The table below gives the maximum gap near the Fermi level and maximum atomic spin moment of 14 point defects in crystals that contain lithium, which I calculated with r2SCAN in VASP. All structures used here had first been relaxed with PBEsol.

```
crystal     crystal structure                                      defect  max. gap near the Fermi level (eV)  max. spin moment of an atom (μB)
Li2AlGaO4                C2/m                Al vacancy, cell of 31 atoms                                 5.1                              0.40
Li3PO4                  P-43n                  Hg-doped, cell of 32 atoms                                 3.4                              0.42
Li3TaO4                Pmn2_1           Ta interstitial, cell of 33 atoms                                 3.1                              0.33
Li4GeO4                  Cmcm                Ge vacancy, cell of 35 atoms                                 3.0                              0.79
LiO                  P6_3/mmc  Li vacancy (site 1 of 2), cell of 31 atoms                                 3.0                              0.06
LiMgN                    Pnma                Li vacancy, cell of 23 atoms                                 2.8                              0.14
NaLiCrO4                 Cmcm                  Ta-doped, cell of 28 atoms                                 2.6                              0.26
Li3CrO4                Pmn2_1  Li vacancy (site 2 of 2), cell of 31 atoms                                 2.5                              0.79
RbLiS                  P4/nmm                  Sb-doped, cell of 24 atoms                                 2.3                              0.29
Li2MgMn3O8               R-3m                Li vacancy, cell of 27 atoms                                 1.7                              2.85
Na2LiN3O6                Imm2                Na vacancy, cell of 23 atoms                                 1.5                              0.23
Li3N                   P6/mmm  Li vacancy (6-fold site), cell of 31 atoms                                 1.3                              0.32
Li5PS4Cl2                Amm2                                    6.25% Bi                                 0.7                              0.53
Li4PH                    C2/c                 H vacancy, cell of 23 atoms                                 0.3                              0.04
```

There is no evident tendency linking maximum atomic spin moment and maximum gap near the Fermi level among these entries.